**Crystals that contain tin, mean nearest-neighbour distance and density**

For 14 crystals that contain tin I computed the mean nearest-neighbour distance and density using PBE as implemented in GPAW. The values are collected below. The column with mean atomic mass is taken from the formula, not from any calculation. With PBE, volumes usually come out slightly larger than measured, which makes the densities slightly too low.

```
crystal,structure,mean nearest-neighbour distance (Å),density (g/cm³),mean atomic mass (u)
GeSnSe2,Pm,2.719,5.480,87.32
Ge3SnO4,Cmmm,2.392,5.844,50.07
Cu4SiSnO8,P2/m,1.918,5.869,37.78
Ba3Ti2SnO9,P4/mmm,2.184,6.283,51.36
CdSn2Te2Se,P2_1/m,3.027,6.393,114.00
Ti2Sn,P6_3/mmc,2.767,6.473,71.48
WSnO5,Pm,1.900,6.488,54.65
Ta3SnS6,P6_3/mcm,2.524,6.606,85.39
SnSb,WC type,3.305,7.234,120.23
ZrTiNi2Sn2,P-4m2,2.611,7.411,82.32
SrSnPb2,P4/mmm,3.522,8.285,155.18
Cu2AgAuSn4,P3m1,2.687,8.749,113.35
AuSn2,fluorite,2.942,9.202,144.80
Ag3Au3Sn2,Pm,2.931,12.211,143.99
```

Where the mean nearest-neighbour distance is larger, the mean atomic mass tends to be higher too, with some exceptions. Compare Ge3SnO4 with WSnO5: the first has the larger mean nearest-neighbour distance (2.392 Å against 1.900 Å) and still the lower mean atomic mass (50.07 u against 54.65 u). Of all entries, SrSnPb2 comes out with the largest mean nearest-neighbour distance (3.522 Å), while WSnO5 has the smallest (1.900 Å).